# Crystals of space group F-43m: elastic constant C44 and Debye temperature

The table lists the elastic constant C44 and Debye temperature of 8 crystals of space group F-43m. All values were calculated with HSE06 in the unnamed plane-wave code.

| crystal | C44 (GPa) | elastic Debye temperature (K) |
|---|---|---|
| TiMnIrGe | 145.5 | 483.8 |
| HfMnIrGe | 110.1 | 376.7 |
| ZrMnIrGe | 107.8 | 409.6 |
| NbRuMo2 | 102.3 | 445.5 |
| ZrHfAl4 | 97.9 | 523.2 |
| NbWMo2 | 93.5 | 411.6 |
| HfTaAl4 | 88.8 | 454.3 |
| NbVMo2 | 21.5 | 304.9 |

- Knowing the Debye temperature of a crystal here gave no clear indication of its elastic constant C44.
- Along TiMnIrGe 145.5 GPa, ZrMnIrGe 107.8 GPa, HfMnIrGe 110.1 GPa, one element moved down its group while the others stayed the same, and the elastic constant C44 did not move steadily either way.
- The elastic constant C44 was highest for TiMnIrGe and lowest for NbVMo2, with values of 145.5 GPa and 21.5 GPa.
- The 3 crystals that contain germanium had a mean elastic constant C44 of 121.1 GPa, the others one of 80.8 GPa.